# Calculated minimum direct gap, mean nearest-neighbour distance and density of crystals of three elements

Below, the minimum direct gap, mean nearest-neighbour distance and density are listed for 12 crystals of three elements. These values were obtained from calculations with r2SCAN+D3(BJ) in VASP 6.6.1.

| crystal | structure | minimum direct gap (eV) | mean nearest-neighbour distance (Å) | density (g/cm³) |
|---|---|---|---|---|
| Ga6InSb7 | Imm2 | 0.3 | 2.6530 | 5.6 |
| GeSeS | C2/m | 0.5 | 2.4548 | 4.8 |
| Ga3Sb2P | Imm2 | 0.6 | 2.4525 | 5.3 |
| WTeSe | Pm | 1.1 | 2.5924 | 9.3 |
| W4TeSe7 | Pm | 1.3 | 2.5456 | 9.2 |
| Mo2SeS3 | Imm2 | 1.3 | 2.4200 | 5.5 |
| Ag2IBr | P6_3mc | 1.5 | 2.7775 | 5.9 |
| SiSnS4 | P3m1 | 1.7 | 2.4419 | 3.7 |
| Al2GaAs3 | P3m1 | 1.7 | 2.4443 | 4.3 |
| Ga2SeS | Imm2 | 1.8 | 2.3617 | 4.5 |
| Ga5InS6 | Cm | 2.0 | 2.3403 | 4.1 |
| SiGe2C3 | P3m1 | 2.5 | 1.8121 | 5.0 |

The mean nearest-neighbour distance and the minimum direct gap broadly run in opposite directions: the crystals with a larger mean nearest-neighbour distance mostly have a smaller minimum direct gap. An exception is seen with Ag2IBr and GeSeS: Ag2IBr has the larger mean nearest-neighbour distance (2.7775 Å against 2.4548 Å), yet its minimum direct gap (1.5 eV) is larger than that of GeSeS (0.5 eV). The mean nearest-neighbour distance ranges from 1.8121 Å for SiGe2C3 to 2.7775 Å for Ag2IBr. For Ga3Sb2P and Al2GaAs3, the mean nearest-neighbour distance is nearly the same, 2.4525 Å against 2.4443 Å. Their minimum direct gaps, however, are clearly different, 0.6 eV against 1.7 eV.